# Table of density of states near the Fermi level, volume per atom and density for crystals that contain gold

Here are 11 crystals that contain gold with their density of states near the Fermi level, volume per atom and density. The values come from PBEsol calculations run in VASP.

```
crystal       structure  DOS within 0.2 eV of the Fermi level (states/eV per atom)  volume per atom (Å³)  density (g/cm³)
K2AuPCl6          Fm-3m                                                        0.1                24.837              3.5
Ag2AuSb2           Aea2                                                        0.3                22.026              9.9
AgAu3Sn4             R3                                                        0.4                21.356             11.4
Ag3Au3Bi2          Pmm2                                                        0.4                20.382             13.6
Mg2Au3            P-3m1                                                        0.3                19.585             10.8
Al2Cu2Au3Sn2       P3m1                                                        0.3                18.147             10.3
Ti3Au             Pm-3n                                                        0.9                15.967              8.9
Ni3Au3Sn2         P-6m2                                                        0.6                15.673             13.3
AuPt3            I4/mmm                                                        1.4                15.469             21.0
KAu2BN2          I4/mmm                                                        0.4                14.979              8.7
Al5Co4Au             Cm                                                        0.8                13.254              7.1
```

K2AuPCl6 has the largest volume per atom in the table at 24.837 Å³, and Al5Co4Au the smallest at 13.254 Å³. Density of states near the Fermi level and volume per atom tend to move in opposite directions here. The crystals with a higher density of states near the Fermi level mostly show a smaller volume per atom. AgAu3Sn4 and Al2Cu2Au3Sn2 go against this. AgAu3Sn4 has the higher density of states near the Fermi level of the two (0.4 states/eV per atom against 0.3 states/eV per atom), yet its volume per atom is larger: 21.356 Å³ against 18.147 Å³. The 3 crystals that contain silver have a mean volume per atom of 21.255 Å³, the others one of 17.239 Å³.